We calculated defect formation energy, outward shift of the neighbours and maximum shift of a host atom for 8 point defects in crystals that contain gallium. The method was r2SCAN. The program was the unnamed code. The results are listed below.

\begin{tabular}{lrrrrr}
\hline
crystal & crystal structure & defect & defect formation energy (eV) & mean outward shift of neighbours (Å) & max. shift of a host atom (Å) \\
\hline
GaBi & zinc blende & Ga-on-Bi antisite, cell of 32 atoms & 0.50 & -0.274 & 0.3 \\
GaB6As & C2 & B vacancy (site 11 of 12), cell of 31 atoms & 1.78 & -0.184 & 1.1 \\
AlGa4In3P8 & Pm & P vacancy (site 8 of 8), cell of 31 atoms & 3.17 & -0.105 & 0.6 \\
AlGaO3 & R-3 & O vacancy, cell of 39 atoms & 5.85 & -0.070 & 0.5 \\
Ga4In3Sb6As & Cm & As-on-Ga antisite (site 1 of 4), cell of 28 atoms & 1.54 & 0.095 & 0.2 \\
LaMgGa & P-62m & La-on-Ga antisite (next to 6 La and 3 Mg), cell of 27 atoms & 3.27 & 0.107 & 0.2 \\
GaIn5Sb2P4 & C222 & Sb-on-In antisite (site 1 of 3), cell of 24 atoms & 2.04 & 0.112 & 0.2 \\
GaIn & CsCl type & In-on-Ga antisite, cell of 32 atoms & -0.40 & 0.119 & 0.1 \\
\hline
\end{tabular}

A larger maximum shift of a host atom tends to go with a smaller outward shift of the neighbours. The P vacancy in AlGa4In3P8 and the Ga-on-Bi antisite in GaBi run against this tendency. The maximum shift of a host atom of the P vacancy in AlGa4In3P8 is larger, at 0.6 Å against 0.3 Å. Yet its outward shift of the neighbours is larger, at -0.105 Å against -0.274 Å. The maximum shift of a host atom ranges from 0.1 Å for the In-on-Ga antisite in GaIn to 1.1 Å for the B vacancy in GaB6As. Each defect energy assumes exchange of atoms with the pure elements. No charged defects are considered.